**Calculated work function, mean nearest-neighbour distance, density of states near the Fermi level and surface energy of films with (11-20) faces that contain carbon**

In this example we consider 16 films with (11-20) faces that contain carbon. For each of them the work function, mean nearest-neighbour distance, density of states near the Fermi level and surface energy were calculated at the PBEsol level using VASP 6.6.1, and the results are collected in the following table.

```
crystal	crystal structure	film	work function (eV)	mean nearest-neighbour distance (Å)	DOS within 0.2 eV of the Fermi level (states/eV per atom)	surface energy (J/m²)
SnGeSiC(11-20)	P3m1	5.6 Å	4.964	2.046	0.33	1.08
LiMoC2(11-20)	R-3m	6.1 Å	4.613	1.978	0.29	1.21
WSiC2(11-20)	R3m	4.6 Å	4.667	1.868	0.46	2.16
VSiC2(11-20)	R3m	9.2 Å	4.517	1.861	0.44	2.32
V2SiC(11-20)	R-3m	5.7 Å	3.934	2.085	0.84	2.64
Ta2AlC(11-20)	R-3m	6.2 Å	3.827	2.283	0.52	2.77
NbVCN(11-20)	P3m1	7.2 Å	3.982	2.009	0.81	2.91
HfWCN(11-20)	P3m1	4.5 Å	4.048	2.073	0.80	3.12
TiTaC(11-20)	P3m1	6.1 Å	3.438	2.063	0.80	3.30
ZrHfCN(11-20)	R3m	6.5 Å	3.416	2.131	0.48	3.36
TiTaCN(11-20)	R3m	4.6 Å	3.964	2.087	0.48	3.38
HfNbCN(11-20)	P3m1	7.7 Å	3.912	2.124	0.62	3.43
NbC(11-20)	P6_3/mmc	4.7 Å	4.100	2.126	0.51	3.44
ZrTaC2(11-20)	R-3m	4.8 Å	3.825	2.178	0.50	3.70
TaVC(11-20)	P3m1	6.0 Å	3.644	2.011	0.99	3.72
HfTaC2(11-20)	R-3m	9.6 Å	3.809	2.166	0.37	3.82
```

Of the crystals in the table, SnGeSiC(11-20) has the largest work function, 4.964 eV, and ZrHfCN(11-20) has the smallest, 3.416 eV. In most cases, a crystal whose work function is larger has a surface energy that is lower. The tendency does not hold for every pair. Compare NbC(11-20) and Ta2AlC(11-20): NbC(11-20) has the larger work function (4.100 eV against 3.827 eV), while its surface energy is higher (3.44 J/m² against 2.77 J/m²). Averaged over the 4 crystals that contain silicon, the work function comes to 4.521 eV, compared with 3.881 eV for the others.